Calculated work function and density of states near the Fermi level for films that contain carbon

For this exercise we calculated the work function and density of states near the Fermi level of 12 films that contain carbon with PBE, using CP2K, and collected the results in the table. Each crystal structure was first relaxed with PBEsol, and the calculations started from these geometries.

| crystal | crystal structure | film | work function (eV) | DOS within 0.2 eV of the Fermi level (states/eV per atom) |
|---|---|---|---|---|
| Ta2C(10-10) | – | 8 Å, Ta at the surface | 3.69 | 0.8 |
| Nb6C5(110) | C2/m | 4.5 Å | 3.26 | 0.7 |
| TaNbC2(11-20) | P-6m2 | 9.1 Å | 3.94 | 0.5 |
| W6C5(110) | C2/m | 4.4 Å | 4.31 | 0.5 |
| Ta3Mo9C4N8(10-10) | – | 7 Å, C at the surface | 4.82 | 0.5 |
| MoSi2C3(010) | Imm2 | 14.4 Å | 5.23 | 0.4 |
| HfC(110) | rock salt | 9.8 Å | 3.56 | 0.3 |
| SiGe3SnPb2C(010) | Amm2 | 8.3 Å | 4.32 | 0.3 |
| ZrHfC2(100) | P4/nmm | 6.6 Å | 3.19 | 0.3 |
| ZrTaC2(110) | P4/mmm | 6.8 Å | 3.46 | 0.3 |
| Hf2Ta3C5(010) | Immm | 6.8 Å | 3.61 | 0.2 |
| ZrC(001) | rock salt | 11.7 Å | 4.09 | 0.2 |

We looked for a link between the work function and the density of states near the Fermi level in this table and found none that is clear. Of the crystals in the table, MoSi2C3(010) has the largest work function, 5.23 eV, and ZrHfC2(100) has the smallest, 3.19 eV.